The table below gives calculated band gaps for 14 crystals of space group P3m1, obtained with BLYP as implemented in VASP 6.6.1. The calculations use structures previously relaxed with a different method, PBEsol. The column giving mean atomic mass is obtained from each formula and is not an outcome of the calculations.

```json
[
  {"crystal": "Si3CO8", "band gap (eV)": 5.113, "mean atomic mass (u)": 18.7},
  {"crystal": "Si3GeO8", "band gap (eV)": 4.777, "mean atomic mass (u)": 23.7},
  {"crystal": "ZrSi3O8", "band gap (eV)": 4.556, "mean atomic mass (u)": 25.3},
  {"crystal": "AlBN2", "band gap (eV)": 4.510, "mean atomic mass (u)": 16.5},
  {"crystal": "TiSi3O8", "band gap (eV)": 4.258, "mean atomic mass (u)": 21.7},
  {"crystal": "Si3SnO8", "band gap (eV)": 3.165, "mean atomic mass (u)": 27.6},
  {"crystal": "AlGa2AsP2", "band gap (eV)": 1.324, "mean atomic mass (u)": 50.5},
  {"crystal": "ScGa2InN4", "band gap (eV)": 1.250, "mean atomic mass (u)": 44.4},
  {"crystal": "TiCrAlC", "band gap (eV)": 0.000, "mean atomic mass (u)": 34.7},
  {"crystal": "Ge3C", "band gap (eV)": 0.000, "mean atomic mass (u)": 57.5},
  {"crystal": "AlGa2SbP2", "band gap (eV)": 0.000, "mean atomic mass (u)": 58.4},
  {"crystal": "AlGa2P2N", "band gap (eV)": 0.000, "mean atomic mass (u)": 40.4},
  {"crystal": "AlAuTe2", "band gap (eV)": 0.000, "mean atomic mass (u)": 119.8},
  {"crystal": "SiGe3Sn2", "band gap (eV)": 0.000, "mean atomic mass (u)": 80.6}
]
```

As a rule, though not without exception, a larger band gap is accompanied by a lower mean atomic mass in this set. AlGa2AsP2 and TiCrAlC go against this tendency. The band gap of AlGa2AsP2 is larger (1.324 eV compared with 0.000 eV), but its mean atomic mass, at 50.5 u, is higher than the 34.7 u of TiCrAlC. Splitting the table, the 5 crystals that contain oxygen average 4.374 eV in band gap, and the remainder 0.787 eV. BLYP tends to give band gaps smaller than those measured. The calculations say nothing about whether all of these crystals can be made. Some have only ever been proposed in theory.